**Computed work function and density of states near the Fermi level for films that contain gallium**

The entries in the table are the work function and density of states near the Fermi level of 6 films that contain gallium, computed with LDA in SIESTA 5.4.2. The atomic positions and cell shapes had already been relaxed with r2SCAN before the present calculations.

```json
[
  {"crystal": "TiGa3(111)", "crystal structure": "Cu3Au type", "film": "6.8 Å", "work function (eV)": 4.513, "DOS within 0.2 eV of the Fermi level (states/eV per atom)": 0.57},
  {"crystal": "GaNiIrBi(100)", "crystal structure": "Pmn2_1", "film": "3.9 Å", "work function (eV)": 4.177, "DOS within 0.2 eV of the Fermi level (states/eV per atom)": 0.57},
  {"crystal": "Li3Ga2(0001)", "crystal structure": "R-3m", "film": "9.2 Å", "work function (eV)": 4.194, "DOS within 0.2 eV of the Fermi level (states/eV per atom)": 0.48},
  {"crystal": "Li2GaAu(110)", "crystal structure": "F-43m", "film": "6.5 Å", "work function (eV)": 3.684, "DOS within 0.2 eV of the Fermi level (states/eV per atom)": 0.42},
  {"crystal": "Ga2InAu2(0001)", "crystal structure": "P6_3/mmc", "film": "19.3 Å", "work function (eV)": 4.292, "DOS within 0.2 eV of the Fermi level (states/eV per atom)": 0.39},
  {"crystal": "MgGaAu2(10-10)", "crystal structure": "P6_3/mmc", "film": "11.4 Å", "work function (eV)": 4.245, "DOS within 0.2 eV of the Fermi level (states/eV per atom)": 0.34}
]
```

The work function ranges from 3.684 eV for Li2GaAu(110) to 4.513 eV for TiGa3(111). No clear trend links the density of states near the Fermi level to the work function among the entries listed.